Below are calculated effective electron mass and effective hole mass for 7 crystals of space group P3m1 that contain nitrogen. Method: PBEsol, program: GPAW. Structures: relaxed earlier with PBE, then used as they were. The mean atomic mass is simply taken from each formula and isn't part of the calculated results.

| crystal | electron mass (mₑ) | mean atomic mass (u) | hole mass (mₑ) |
|---|---|---|---|
| Y3Sc2GaN6 | 0.270 | 43 | 0.514 |
| Y2GaN3 | 0.197 | 48 | 2.297 |
| Y3Sc2InN6 | 0.333 | 46 | 0.560 |
| ScGaN2 | 0.205 | 36 | 2.552 |
| YGa2N3 | 0.181 | 45 | 2.413 |
| YAlN2 | 0.240 | 36 | 1.889 |
| AlGaBN3 | 0.362 | 25 | 0.646 |

The largest effective electron mass belongs to AlGaBN3 (0.362 mₑ), the smallest to YGa2N3 (0.181 mₑ). On the whole, effective hole mass goes down as effective electron mass goes up: where the effective electron mass is larger, the effective hole mass tends to be smaller. Compare AlGaBN3 and Y3Sc2GaN6: AlGaBN3 has an effective electron mass of 0.362 mₑ and Y3Sc2GaN6 one of 0.270 mₑ, so AlGaBN3 has the larger effective electron mass. Its effective hole mass is larger, though: 0.646 mₑ for AlGaBN3, 0.514 mₑ for Y3Sc2GaN6.